Comparing maximum zone-centre phonon frequency without LO shift, volume per atom and minimum optical phonon frequency among crystals that contain hafnium

Using SevenNet 0.13.0 with SevenNet-0, the maximum zone-centre phonon frequency without LO shift, volume per atom and minimum optical phonon frequency were calculated for 14 crystals that contain hafnium, and the results are gathered in the table.

| crystal | structure | max. phonon at Γ, no LO shift (cm⁻¹) | volume per atom (Å³) | min. optical phonon at Γ (cm⁻¹) |
|---|---|---|---|---|
| Ba2ZrHfO6 | Fm-3m | 782 | 15.113 | 62 |
| BaHfAl2O6 | P4/mmm | 945 | 10.766 | -220 |
| Zr2HfN3 | C2/m | 475 | 12.100 | 89 |
| LaHfFe4Si4 | C2/m | 430 | 14.748 | 79 |
| Hf2InAgO6 | I-42m | 813 | 12.965 | -185 |
| HfSi2GeO8 | Immm | 922 | 9.659 | 70 |
| ZrHfGe2 | P4/mmm | 236 | 20.453 | 45 |
| HfNb2Pb3O9 | Cmmm | 637 | 14.052 | -85 |
| HfSiGe2O8 | Pmmm | 899 | 10.110 | 88 |
| HfVB2 | P4/mmm | 544 | 12.296 | 104 |
| Sr2CaHf2O7 | I4mm | 739 | 14.659 | -116 |
| HfTiO4 | C2/m | 773 | 12.977 | 15 |
| SrHfRu2O6 | Fm-3m | 707 | 12.119 | -379 |
| HfVGe2 | P4/mmm | 267 | 18.258 | -90 |

At one end of the range sits HfVB2, with a minimum optical phonon frequency of 104 cm⁻¹. At the other end is SrHfRu2O6, with -379 cm⁻¹. We find no consistent pattern linking the maximum zone-centre phonon frequency without LO shift to the minimum optical phonon frequency in this table. The mean minimum optical phonon frequency is 79 cm⁻¹ among the 3 crystals that contain silicon and -69 cm⁻¹ among the rest.

Negative values in the phonon frequencies should be read as imaginary frequencies. Where they appear, the structure is not stable in this form.